Substitution energy and maximum atomic spin moment of gallium-doped crystals

Each row gives the substitution energy and maximum atomic spin moment of one of 11 gallium-doped crystals, as calculated with PBEsol in the unnamed plane-wave code.

| crystal | crystal structure | defect | substitution energy (eV) | max. spin moment of an atom (μB) |
|---|---|---|---|---|
| MnNiF4 | Cmmm | Ga-doped, cell of 24 atoms | -1.36 | 4.11 |
| In2CoAu2 | P3m1 | Ga-doped, cell of 30 atoms | 0.23 | 1.05 |
| CN | Pnnm | Ga-doped, cell of 64 atoms | 4.43 | 0.12 |
| Mn3Sn | P6_3/mmc | Ga-doped, cell of 24 atoms | -0.17 | 1.65 |
| NiMoO4 | P2/c | Ga-doped, cell of 24 atoms | -2.46 | 1.35 |
| Sn3N4 | P31c | Ga-doped, cell of 28 atoms | 0.46 | 0.22 |
| Si3GeO8 | C2 | Ga-doped, cell of 48 atoms | 5.91 | 0.13 |
| SrTiGeO5 | P2_1/c | Ga-doped, cell of 32 atoms | 1.78 | 0.20 |
| MgSnO2 | P2_1/m | Ga-doped, cell of 32 atoms | 0.73 | 0.08 |
| CdSnO3 | Pnma | Ga-doped, cell of 40 atoms | 1.68 | 0.10 |
| Mg2SiO4 | P-3m1 | Ga-doped, cell of 42 atoms | 5.64 | 0.15 |

- Where the substitution energy is higher, the maximum atomic spin moment is mostly smaller.
- Ga-doped Mg2SiO4 and Ga-doped MgSnO2 do not fit. The substitution energy is higher for Ga-doped Mg2SiO4 (5.64 eV against 0.73 eV), while the maximum atomic spin moment of Ga-doped Mg2SiO4 is larger (0.15 μB against 0.08 μB).
- The mean maximum atomic spin moment is 0.34 μB among the 6 crystals that contain oxygen and 1.43 μB among the rest.